Point defects in crystals that contain sulfur: distance to the site's neighbours and substitution energy

For 12 point defects in crystals that contain sulfur, the distance to the site's neighbours and substitution energy were calculated with rev-vdW-DF2, using VASP, and the results are collected in the following table.

```
crystal     crystal structure                      defect  mean distance to neighbours (Å)  substitution energy (eV)
GeSb2Te3S                 R3m  Bi-doped, cell of 28 atoms                           3.1547                    -0.180
SnPbSeS                  P3m1  Cl-doped, cell of 36 atoms                           3.0136                    -0.452
TiMoSe2S2                P3m1  As-doped, cell of 24 atoms                           2.7306                     1.574
NbVSe2S2                 P3m1  As-doped, cell of 24 atoms                           2.6244                     1.093
WMoTe2S2                 P3m1  Nb-doped, cell of 24 atoms                           2.6132                    -1.228
PtSnSe2S2                P3m1   P-doped, cell of 24 atoms                           2.5973                     1.457
WMoSe2S2                P-6m2  As-doped, cell of 24 atoms                           2.5671                     1.581
WMoTeS3                  P3m1  Se-doped, cell of 24 atoms                           2.5549                     0.577
ZrTiSeS3                 P3m1  Hf-doped, cell of 24 atoms                           2.5282                    -0.081
NbReW2S8                 Pmm2  Ta-doped, cell of 24 atoms                           2.4527                    -0.629
Pt4Se5S3                 P3m1  Fe-doped, cell of 36 atoms                           2.3997                     0.145
Pt3TeSe2S3                 Cm  Fe-doped, cell of 27 atoms                           2.3973                     0.264
```

At the extremes of the table are Bi-doped GeSb2Te3S, whose distance to the site's neighbours of 3.1547 Å is the largest distance to the site's neighbours listed, and Fe-doped Pt3TeSe2S3, whose distance to the site's neighbours of 2.3973 Å is the smallest distance to the site's neighbours. Comparing the substitution energy with the distance to the site's neighbours across the table reveals no consistent pattern. Separating out the 3 crystals that contain platinum gives a mean distance to the site's neighbours of 2.4648 Å for this group and 2.6933 Å for the others. Only neutral defects are treated here, and their energies are referenced to the pure elements with which atoms are exchanged.